# Effective hole mass, minimum direct gap and effective electron mass of crystals that contain magnesium

The table lists the effective hole mass, minimum direct gap and effective electron mass of 10 crystals that contain magnesium, calculated with r2SCAN in GPAW. The mean atomic masses are determined by the formulas, not by the calculations.

```
crystal     structure  hole mass (mₑ)  mean atomic mass (u)  minimum direct gap (eV)  electron mass (mₑ)
CaMgSi2O6        C2/c           2.168                  21.7                    6.011               0.457
MgZrCdGeO6         R3           1.937                  39.7                    3.760               0.380
Mg2GeSnO6          Cc           4.430                  33.6                    2.913               0.391
Mg6Te4SeS          P3           0.544                  63.9                    2.652               0.231
MgCdGeSnO6         R3           1.940                  42.4                    2.317               0.256
Mg3TeSeS         P3m1           0.546                  51.9                    2.146               0.256
Mg5HgS6          P3m1           0.559                  42.9                    1.867               0.303
MgCd7Se8         P3m1           0.338                  90.2                    1.211               0.114
MgCuP          P4/nmm           0.193                  39.6                    0.875               0.467
MgHg3S4            Pm           0.250                  94.3                    0.692               0.098
```

The effective electron mass is largest for MgCuP (0.467 mₑ) and smallest for MgHg3S4 (0.098 mₑ). In most of the table, where the effective electron mass is larger, the mean atomic mass is lower. The tendency does not hold for Mg5HgS6 and MgCdGeSnO6. The effective electron mass of Mg5HgS6, 0.303 mₑ, is larger than that of MgCdGeSnO6, 0.256 mₑ, but its mean atomic mass, 42.9 u, is higher than the 42.4 u of MgCdGeSnO6. Among the 3 crystals that contain selenium, the effective electron mass averages 0.200 mₑ, and among the others it averages 0.336 mₑ.